Below are 8 crystals that contain tin with their bulk modulus, minimum optical phonon frequency and formation energy. The values come from calculations with PBE+D3(BJ), run in VASP 6.6.1.

```json
[
  {"crystal": "MgSnO2", "structure": "I4mm", "bulk modulus (GPa)": 68, "min. optical phonon at Γ (cm⁻¹)": 205.9, "formation energy (eV/atom)": -1.9055},
  {"crystal": "CdSnO2", "structure": "I4mm", "bulk modulus (GPa)": 80, "min. optical phonon at Γ (cm⁻¹)": 116.6, "formation energy (eV/atom)": -1.2137},
  {"crystal": "BeSnS2", "structure": "Cm", "bulk modulus (GPa)": 29, "min. optical phonon at Γ (cm⁻¹)": 108.7, "formation energy (eV/atom)": -0.5882},
  {"crystal": "SnSeS", "structure": "P2/m", "bulk modulus (GPa)": 34, "min. optical phonon at Γ (cm⁻¹)": 61.7, "formation energy (eV/atom)": -0.4426},
  {"crystal": "Sn4Se5S3", "structure": "Cm", "bulk modulus (GPa)": 35, "min. optical phonon at Γ (cm⁻¹)": 58.4, "formation energy (eV/atom)": -0.4181},
  {"crystal": "Ca6GeSnO2", "structure": "P4/mmm", "bulk modulus (GPa)": 62, "min. optical phonon at Γ (cm⁻¹)": 54.3, "formation energy (eV/atom)": -1.7161},
  {"crystal": "ZrSnSe4", "structure": "P2/m", "bulk modulus (GPa)": 35, "min. optical phonon at Γ (cm⁻¹)": 33.7, "formation energy (eV/atom)": -0.7942},
  {"crystal": "HfSn3Se6S2", "structure": "P3m1", "bulk modulus (GPa)": 35, "min. optical phonon at Γ (cm⁻¹)": 18.1, "formation energy (eV/atom)": -0.6624}
]
```

- The formation energy is highest for Sn4Se5S3 (−0.4181 eV/atom) and lowest for MgSnO2 (−1.9055 eV/atom).
- A higher bulk modulus goes with a lower formation energy in most cases here.
- Compare Sn4Se5S3 and BeSnS2. The bulk modulus is higher for Sn4Se5S3 (35 GPa) than for BeSnS2 (29 GPa). The formation energy is higher for Sn4Se5S3 (−0.4181 eV/atom) than for BeSnS2 (−0.5882 eV/atom).